# Calculated band gaps of crystals that contain phosphorus

For 16 crystals that contain phosphorus, band gaps were computed at the revPBE+D3(BJ) level using CP2K 2026.2 and are summarized in the table. All structures had been relaxed with PBE prior to these calculations. Mean atomic masses are derived from the formulae and do not result from the calculations. Measured band gaps are usually larger than those obtained with revPBE+D3(BJ).

| crystal | structure | mean atomic mass (u) | band gap (eV) |
|---|---|---|---|
| AlPO4 | P3_121 | 20.33 | 5.817 |
| Al3As2PO12 | C2 | 25.21 | 4.197 |
| AlP | wurtzite | 28.98 | 2.167 |
| Al5As2PN2 | R3m | 34.37 | 0.000 |
| Al2GaP3 | Cmc2_1 | 36.10 | 1.786 |
| Al5As2P3 | R3m | 37.77 | 1.483 |
| Al2AsP | R3m | 39.96 | 1.577 |
| K5SrCaP3 | I-4m2 | 41.61 | 0.538 |
| GaP | wurtzite | 50.35 | 1.339 |
| Al2GaIn2P5 | R3m | 50.82 | 1.021 |
| Ga5As2P3 | R3m | 59.14 | 0.857 |
| AlGaIn3P5 | Cm | 59.60 | 1.040 |
| In5AsP4 | I-4m2 | 77.29 | 0.243 |
| In5As2P3 | R3m | 81.69 | 0.000 |
| Cs5SrCaP3 | I-4m2 | 88.52 | 0.283 |
| In2SbP | R-3m | 95.59 | 0.000 |

The band gap decreases steadily in the series Al5As2P3 1.483 eV, Ga5As2P3 0.857 eV, In5As2P3 0.000 eV. In most cases the mean atomic mass is lower where the band gap is larger. For AlGaIn3P5 and Al5As2PN2 the trend does not hold: AlGaIn3P5 has the larger band gap (1.040 eV, 0.000 eV for Al5As2PN2), and its mean atomic mass of 59.60 u is higher than the 34.37 u of Al5As2PN2. Averaged over the 9 crystals that contain aluminium, the band gap is 2.121 eV. The other crystals average 0.466 eV.